Calculated electron affinity, minimum direct gap and ionisation energy for films with (100) faces

This page collects calculated electron affinity, minimum direct gap and ionisation energy for 9 films with (100) faces. The calculations used LDA in CP2K. Structure relaxation was done separately, with PBEsol.

| crystal | crystal structure | film | electron affinity (eV) | minimum direct gap (eV) | ionisation energy (eV) |
|---|---|---|---|---|---|
| In3SbP2(100) | I-4m2 | 8.6 Å | 4.2 | 0.623 | 4.9 |
| InAlN2(100) | Pmn2_1 | 9.9 Å | 4.5 | 1.341 | 5.9 |
| InCu3O2(100) | P2 | 4.5 Å | 5.1 | 0.358 | 5.3 |
| Mg4ZnO5(100) | C2/m | 4.3 Å | 4.3 | 0.454 | 4.7 |
| Si3SnH(100) | – | 13 Å, H-capped, H at the surface | 3.7 | 0.945 | 4.6 |
| SiGeN2O(100) | P2_1 | 4.8 Å | 4.5 | 2.882 | 7.3 |
| Sc2Al2InN5(100) | C2/m | 8.8 Å | 4.1 | 0.604 | 4.3 |
| GaInTeS(100) | Pmn2_1 | 4.1 Å | 5.0 | 0.842 | 5.5 |
| GeO2(100) | Pbcn | 6.5 Å | 6.9 | 1.951 | 8.7 |

The largest electron affinity in the table belongs to GeO2(100), at 6.9 eV. The smallest belongs to Si3SnH(100), at 3.7 eV. Where the ionisation energy is higher, the electron affinity is usually larger too. The tendency does not hold for SiGeN2O(100) compared with InCu3O2(100). SiGeN2O(100) has the higher ionisation energy, 7.3 eV against 5.3 eV. Its electron affinity of 4.5 eV is still smaller than the 5.1 eV of InCu3O2(100).